Crystals that contain barium: maximum atomic spin moment and band gap on the k-point mesh

This file holds maximum atomic spin moment and band gap on the k-point mesh for 8 crystals that contain barium. The values come from PBE+U calculations run in VASP 6.6.1. Gaps under 0.1 eV are given as zero. The mean atomic mass is not a calculated result. It follows from the formula.

| crystal | structure | max. spin moment of an atom (μB) | gap on the k-point mesh (eV) | mean atomic mass (u) |
|---|---|---|---|---|
| Ba2Y2Fe4O11 | Cmmm | 4.25 | 0.85 | 44.83 |
| BaFeC2O6 | R-3c | 3.76 | 3.87 | 31.32 |
| Ba5SrMn6O18 | P-6m2 | 3.02 | 1.70 | 46.40 |
| BaAlCoF7 | C2/c | 2.78 | 3.33 | 35.62 |
| K2BaCo2F8 | R-3m | 2.74 | 3.63 | 37.34 |
| Ba3ZnCrO6 | R-3c | 2.04 | 1.27 | 56.85 |
| Ba4V3O10 | Fmm2 | 1.01 | 0.46 | 50.71 |
| BaV2Zn2O8 | P-3m1 | 0.00 | 3.57 | 38.31 |

- Among these crystals, the band gap on the k-point mesh of BaFeC2O6 is largest, at 3.87 eV. The band gap on the k-point mesh of Ba4V3O10 is smallest, at 0.46 eV.
- As a rule of thumb, a higher mean atomic mass comes with a smaller band gap on the k-point mesh in this table. Some crystals do not follow it.
- Ba5SrMn6O18 is an exception. Its mean atomic mass is higher than that of Ba2Y2Fe4O11 (46.40 u against 44.83 u). Yet its band gap on the k-point mesh is larger: 1.70 eV against 0.85 eV.